### Mean nearest-neighbour distance, surface energy and work function for a set of films that contain cobalt

Calculations with VASP 6.6.1 at the PBEsol level furnish the mean nearest-neighbour distance, surface energy and work function of the 11 films that contain cobalt collected in the following table.

| crystal | crystal structure | film | mean nearest-neighbour distance (Å) | surface energy (J/m²) | work function (eV) |
|---|---|---|---|---|---|
| Al6Co(100) | I4/mmm | 5.6 Å | 2.5722 | 1.327 | 4.2 |
| AlCo2Pt(110) | Pmmm | 4.3 Å | 2.4606 | 1.777 | 5.0 |
| Co2Pd(001) | Immm | 7.9 Å | 2.4569 | 2.779 | 4.3 |
| CoNi4(001) | C2/m | 15.7 Å | 2.4103 | 2.736 | 4.7 |
| Fe2CoAu(110) | Pmmm | 4.3 Å | 2.3989 | 1.815 | 4.9 |
| Fe2Co(001) | Fmmm | 11.9 Å | 2.3946 | 2.832 | 4.9 |
| Co6Pd(100) | C2/m | 11.7 Å | 2.3752 | 2.917 | 4.4 |
| CoReSi2(001) | P2_1 | 4.7 Å | 2.3544 | 2.794 | 4.6 |
| CoIrSi2(100) | P2_1 | 13.7 Å | 2.3257 | 2.554 | 4.9 |
| Co2NiSi6(10-10) | P-3m1 | 9.8 Å | 2.2756 | 2.141 | 5.0 |
| LiCo2AgO4(010) | C2/m | 4.3 Å | 1.8751 | 1.472 | 4.4 |

Knowing the work function of a crystal in this set would tell one little about its mean nearest-neighbour distance.